LDA (VWN) calculations in FLEUR supplied the effective hole mass and band gap of the 7 crystals that contain lead in the following table. Structural relaxation preceded these calculations and was done with r2SCAN. Only the mean atomic mass is not a computed value. It is given by the formula of each crystal.

```
crystal           structure  mean atomic mass (u)  hole mass (mₑ)  band gap (eV)
Pb4Te2SeS              Pmm2                149.38             0.1           0.35
CsPbI3     cubic perovskite                144.16             0.1           1.31
CsPbBr3    cubic perovskite                115.96             0.2           1.53
TaPbNO2              P4/mmm                 86.83             0.3           0.36
SiPb2O4              I4/mmm                 72.35             0.8           1.10
TaAlPb2O6            P4/mmm                 71.83             0.5           1.44
La2TiPbO6               R-3                 62.89             0.8           2.04
```

On the whole, the mean atomic mass is lower where the effective hole mass is larger. SiPb2O4 and TaAlPb2O6 do not fit the pattern. With 0.8 mₑ, SiPb2O4 has a larger effective hole mass than TaAlPb2O6 with 0.5 mₑ, yet the mean atomic mass of SiPb2O4 (72.35 u) is higher than that of TaAlPb2O6 (71.83 u). Averaged over the 4 crystals that contain oxygen, the effective hole mass is 0.6 mₑ, against 0.1 mₑ for the others.